Table of lattice parameter a and formation energy for crystals of space group F-43m that contain lead

For 9 crystals of space group F-43m that contain lead we computed the lattice parameter a and formation energy at the PET-OMat-S level in UPET. The results are given in the following table.

```
crystal,a (Å),formation energy (eV/atom)
FeCoNiPb,6.1104,0.342
Li2CuPb,6.4530,-0.212
Li2AgPb,6.7517,-0.292
FeCoCuPb,6.1861,0.427
Li2CdPb,7.0075,-0.227
InCuPtPb,6.8007,0.017
MnNiRhPb,6.3054,0.055
LiInPtPb,6.8356,-0.324
NaInPtPb,6.9948,-0.215
```

There is a tendency for a higher formation energy to come with a smaller lattice parameter a, with some exceptions. The trend does not hold for Li2CdPb and LiInPtPb. The formation energy is −0.227 eV/atom for Li2CdPb and −0.324 eV/atom for LiInPtPb, while the lattice parameter a is 7.0075 Å for Li2CdPb, which is larger than the 6.8356 Å of LiInPtPb. NaInPtPb is another exception: its formation energy is higher than that of Li2AgPb (−0.215 eV/atom against −0.292 eV/atom), yet its lattice parameter a is larger (6.9948 Å against 6.7517 Å).